# A table of lattice parameter a and minimum optical phonon frequency for crystals of the Cu3Au type

The table gives calculated lattice parameter a and minimum optical phonon frequency for 8 crystals of the Cu3Au type. The calculations were done in LAMMPS at the MEAM level.

```
crystal  a (Å)  min. optical phonon at Γ (cm⁻¹)
FeNi3     3.55                            207.6
Cu3Pd     3.64                            124.8
TiAl3     4.03                            224.1
NiPt3     3.83                            125.8
Fe3Pt     3.69                            144.9
TiNi3     3.63                            199.5
Al3Co     3.81                            190.2
TiPt3     3.94                            126.0
```

Of all the crystals in the table, TiAl3 has the largest lattice parameter a (4.03 Å) and FeNi3 the smallest (3.55 Å). Knowing the lattice parameter a of a crystal in this table does not tell us much about its minimum optical phonon frequency. We split the table into the 3 crystals that contain titanium and the others. The mean lattice parameter a is 3.87 Å for the first group and 3.70 Å for the second.